For 9 crystals of space group P1 the calculated band gaps are given below. The calculations used MS2 and were run in GPAW 26.7.0. Before these calculations, all structures were relaxed with PBEsol. The mean atomic mass is not a calculated result. It follows directly from the formula.

```json
[
  {"crystal": "ZrSi3Ge5Pb", "band gap (eV)": 0.00, "mean atomic mass (u)": 74.6},
  {"crystal": "ZnCu2SnSe2S2", "band gap (eV)": 0.19, "mean atomic mass (u)": 66.7},
  {"crystal": "Si3Ge5SnPb", "band gap (eV)": 0.60, "mean atomic mass (u)": 77.3},
  {"crystal": "Ta2SbAsO8", "band gap (eV)": 2.44, "mean atomic mass (u)": 57.2},
  {"crystal": "Li3AlGa2S3O3", "band gap (eV)": 2.88, "mean atomic mass (u)": 27.6},
  {"crystal": "ScInSiSnO7", "band gap (eV)": 3.19, "mean atomic mass (u)": 38.1},
  {"crystal": "AlGaB2N4", "band gap (eV)": 3.37, "mean atomic mass (u)": 21.8},
  {"crystal": "ScInSiGeO7", "band gap (eV)": 3.74, "mean atomic mass (u)": 33.9},
  {"crystal": "ZrHfSiO6", "band gap (eV)": 4.99, "mean atomic mass (u)": 43.8}
]
```

Of all entries, ZrHfSiO6 shows the largest band gap (4.99 eV) and ZrSi3Ge5Pb the smallest (0.00 eV). Crystals with a larger band gap tend to have a lower mean atomic mass, though not in every case. ZrHfSiO6 and Li3AlGa2S3O3 go against this tendency. ZrHfSiO6 has the larger band gap (4.99 eV against 2.88 eV), yet its mean atomic mass is higher (43.8 u against 27.6 u). Among the 5 crystals that contain oxygen, the mean band gap is 3.45 eV, compared with 1.04 eV for the remaining ones.